Gathered in the table are 12 nitrogen-doped crystals, together with their change in volume per atom, substitution energy and distance to the site's neighbours as calculated with UPET using PET-MAD-S 1.6.

| crystal | crystal structure | defect | change in volume (%) | substitution energy (eV) | mean distance to neighbours (Å) |
|---|---|---|---|---|---|
| Ga2CO | P3m1 | N-doped, cell of 36 atoms | -0.61 | -2.259 | 1.9719 |
| HfTiSe4 | Pc | N-doped, cell of 24 atoms | -1.01 | 0.785 | 2.0082 |
| Nb2Si3C5 | P3m1 | N-doped, cell of 40 atoms | -0.53 | -1.995 | 2.0169 |
| Si2GeC | R3m | N-doped, cell of 32 atoms | 0.48 | 0.152 | 2.0708 |
| NbB | Cmcm | N-doped, cell of 28 atoms | 0.84 | 1.451 | 2.0823 |
| Si4Ge3Sn4C5 | Pm | N-doped, cell of 32 atoms | 0.21 | -0.477 | 2.1684 |
| Ga3In3As4P2 | C222 | N-doped, cell of 24 atoms | -4.11 | 1.399 | 2.1687 |
| Ge7Pb | Pmm2 | N-doped, cell of 32 atoms | -3.21 | 1.511 | 2.2349 |
| Hf3Nb3Al2C4 | P-3m1 | N-doped, cell of 36 atoms | -0.16 | -0.776 | 2.2453 |
| HfTa4C5 | C2/m | N-doped, cell of 30 atoms | -0.10 | -0.883 | 2.3007 |
| Hf3TiC4 | Pm-3m | N-doped, cell of 32 atoms | -0.42 | -2.311 | 2.3024 |
| Zr5Al2C3 | R-3m | N-doped, cell of 30 atoms | -0.70 | -2.046 | 2.3165 |

At one end of the range of distances to the site's neighbours stands N-doped Zr5Al2C3 with 2.3165 Å, at the other N-doped Ga2CO with 1.9719 Å. Knowing the substitution energy of a crystal in this set says little about its distance to the site's neighbours, since the two vary without any evident pattern.

The energies of the defects, all of which are neutral, are given for the exchange of atoms with the pure elements.